Calculated formation energy and lattice parameter c for crystals of the WC type

The formation energy and lattice parameter c shown here for 13 crystals of the WC type were obtained by calculation, with LDA as the method and CP2K as the program.

| crystal | formation energy (eV/atom) | c (Å) |
|---|---|---|
| BN | 0.9044 | 2.21 |
| GaN | 0.1418 | 2.65 |
| TiC | −0.2121 | 2.66 |
| MoC | −0.1879 | 2.80 |
| MoN | −0.7611 | 2.82 |
| InN | 0.3525 | 2.90 |
| MoB | 0.0245 | 2.96 |
| MoP | −0.7452 | 3.16 |
| CdS | −0.3750 | 3.36 |
| MoGe | −0.0799 | 3.52 |
| NiCu | 0.0332 | 4.07 |
| ZnAg | −0.0485 | 4.28 |
| TiCu | 0.0746 | 4.49 |

Between the formation energy and the lattice parameter c there is no clear relation in this table.